Lattice parameter c, elastic constant C12 and elastic constant C33 across crystals of space group I4mm that contain oxygen

We calculate the lattice parameter c, elastic constant C12 and elastic constant C33 of 7 crystals of space group I4mm that contain oxygen with PBEsol, using Quantum ESPRESSO, and collect the results in the table below.

| crystal | c (Å) | C12 (GPa) | C33 (GPa) |
|---|---|---|---|
| BaSrTiO4 | 12.9200 | 75.25 | 199 |
| Ca4SbAsO | 15.9707 | 28.52 | 86 |
| CaLaAlO4 | 12.2168 | 93.52 | 253 |
| HfTiN2O | 10.3718 | 157.17 | 269 |
| HfGeN2O | 10.4509 | 160.82 | 302 |
| ZrHfN2O | 10.9274 | 137.39 | 278 |
| BaLaAlO4 | 12.7493 | 101.71 | 232 |

The elastic constant C12 and the lattice parameter c run in opposite directions, with a higher elastic constant C12 generally going with a smaller lattice parameter c. HfGeN2O departs from this trend: its elastic constant C12 is higher than that of HfTiN2O (160.82 GPa against 157.17 GPa), yet its lattice parameter c is larger (10.4509 Å against 10.3718 Å). The elastic constant C12 ranges from 28.52 GPa for Ca4SbAsO to 160.82 GPa for HfGeN2O.